## Crystals that contain silicon compared by volumes per atom

The volumes per atom of 9 crystals that contain silicon were calculated with VASP at the r2SCAN level and are collected in the table. Note on the columns: the mean atomic mass is taken from the formula, not calculated.

```
crystal              volume per atom (Å³)  mean atomic mass (u)
Ti2SiGe3 (Cm)                        17.7                  57.0
Ti3Pt3Si2Ge (P-62m)                  15.2                  95.3
NbWSi4 (Amm2)                        14.2                  64.8
CoIrRuSi6 (Imm2)                     14.0                  57.9
ZrV2Si6 (C222)                       13.9                  40.2
WMoSiN (Pmm2)                        12.8                  80.5
GeSiC2 (C2/m)                        12.0                  31.2
Zn2SiSnN4 (Pc)                       11.8                  41.7
Si3Ge3N8 (Pm)                        11.4                  29.6
```

Of these crystals, Ti2SiGe3 has the largest volume per atom, at 17.7 Å³, whilst Si3Ge3N8 has the smallest volume per atom, at 11.4 Å³. In most cases a crystal with a larger volume per atom also has a higher mean atomic mass.

The tendency does not hold for Ti2SiGe3 against WMoSiN: the volume per atom is larger for Ti2SiGe3 (17.7 Å³ against 12.8 Å³), whereas its mean atomic mass is lower (57.0 u against 80.5 u). Of the crystals listed, 3 contain nitrogen. Their mean volume per atom is 12.0 Å³, compared with 14.5 Å³ for the rest.